This table lists the densities of states near the Fermi level of 12 crystals of space group R-3m that contain nitrogen, which I calculated with r2SCAN in the unnamed code. I took the crystal structures as relaxed with PBE and did not relax them again. The column with the mean atomic mass comes from the formulas, not from the calculations.

| crystal | DOS within 0.2 eV of the Fermi level (states/eV per atom) | mean atomic mass (u) |
|---|---|---|
| NbMoN2 | 0.662 | 54.22 |
| Zr2Hf3N5 | 0.323 | 78.80 |
| Hf4C3N | 0.141 | 95.50 |
| TiMoN2 | 0.527 | 42.96 |
| Ti4NbN5 | 0.398 | 35.44 |
| TaNb4N5 | 0.459 | 62.26 |
| TaMoN2 | 0.653 | 76.23 |
| Ti2Nb3N5 | 0.440 | 44.45 |
| In2CN | 0.423 | 63.91 |
| Hf5C2N3 | 0.219 | 95.85 |
| RuMoN2 | 0.733 | 56.26 |
| Sc5PN4 | 0.151 | 31.18 |

The density of states near the Fermi level ranges from 0.141 states/eV per atom for Hf4C3N up to 0.733 states/eV per atom for RuMoN2. The mean atomic mass and the density of states near the Fermi level do not follow each other in any clear way here. I split the table into the 4 crystals that contain molybdenum and the others. The mean density of states near the Fermi level is 0.644 states/eV per atom for the first group and 0.319 states/eV per atom for the second.